Calculated maximum atomic spin moment, density of states near the Fermi level and change in volume per atom for point defects in crystals that contain iron

The table lists the maximum atomic spin moment, density of states near the Fermi level and change in volume per atom of 9 point defects in crystals that contain iron. I calculated all values with r2SCAN in the unnamed code.

| crystal | crystal structure | defect | max. spin moment of an atom (μB) | DOS within 0.4 eV of the Fermi level (states/eV per atom) | change in volume (%) |
|---|---|---|---|---|---|
| NaFeO2 | R-3m | As-doped, cell of 28 atoms | 3.885 | 0.190 | 5.46 |
| Fe2As | P4/nmm | Pt-doped, cell of 24 atoms | 2.999 | 0.565 | 2.14 |
| BaFeO3 | P6_3/mmc | Ru-doped, cell of 30 atoms | 3.836 | 0.224 | 1.96 |
| GaFe3 | Fm-3m | 12.5% Sn | 2.742 | 0.752 | 1.59 |
| MnAl2FeRh4 | P4/mmm | Mg-doped, cell of 32 atoms | 3.926 | 0.201 | 0.14 |
| FePd3 | Cu3Au type | 25% Ni | 3.566 | 0.816 | -0.62 |
| FeNi | C2 | 16.7% Co | 3.009 | 0.700 | -0.94 |
| Fe | fcc | 12.5% Co | 2.907 | 0.911 | -1.67 |
| ThFe2 | cubic Laves | 25% Hf | 2.504 | 1.050 | -4.13 |

At the top of the maximum atomic spin moment range is Mg-doped MnAl2FeRh4 with 3.926 μB, and at the bottom is ThFe2 with 25% Hf with 2.504 μB. Crystals with a larger maximum atomic spin moment mostly have a lower density of states near the Fermi level. FePd3 with 25% Ni does not follow this: its maximum atomic spin moment is larger than that of Pt-doped Fe2As (3.566 μB against 2.999 μB), yet its density of states near the Fermi level is higher (0.816 states/eV per atom against 0.565 states/eV per atom).